This screening covered 7 crystals of space group Fm-3m. Their mean nearest-neighbour distance and band gap were computed with PBEsol in VASP 6.6.1 and are collected in the table.

| crystal | mean nearest-neighbour distance (Å) | band gap (eV) |
|---|---|---|
| Sr3Li | 3.8990 | 0.0 |
| In3Ge | 3.1418 | 0.0 |
| K2TeBr6 | 2.9322 | 1.8 |
| Rb2CuPbBr6 | 2.8356 | 0.0 |
| Cs2AuAsCl6 | 2.7453 | 0.0 |
| Sr2CrWO6 | 2.1079 | 0.0 |
| Pr2TiMnO6 | 2.0494 | 0.0 |

Knowing the mean nearest-neighbour distance of a crystal in this set tells us little about its band gap. Pr2TiMnO6 and Sr3Li mark the lower and upper limits of the mean nearest-neighbour distance, with 2.0494 Å and 3.8990 Å respectively.

Measured band gaps are usually larger than those calculated with PBEsol.